r2SCAN+rVV10 calculations in the unnamed code gave the lattice parameter a and density listed here for 8 crystals of space group Pa-3.

```
crystal   a (Å)  density (g/cm³)
Te2C     7.5077             4.19
ZrTe2    7.1287             6.35
Se2C     7.0623             3.20
CS2      6.7821             1.62
VTe2     6.7529             6.60
TaSe2    6.3462             8.81
MoSe2    6.2748             6.83
NiSe2    5.8867             7.05
```

Crystals with a larger lattice parameter a mostly have a lower density. Not all crystals follow this. Te2C has a larger lattice parameter a than CS2 (7.5077 Å against 6.7821 Å) but a higher density (4.19 g/cm³ against 1.62 g/cm³).

Of all entries, Te2C has the largest lattice parameter a (7.5077 Å) and NiSe2 the smallest lattice parameter a (5.8867 Å). CS2 and VTe2 have nearly the same lattice parameter a (6.7821 Å and 6.7529 Å) but clearly different density: 1.62 g/cm³ against 6.60 g/cm³. The lattice parameter a averages 7.1298 Å among the 3 crystals that contain tellurium and 6.4704 Å among the rest.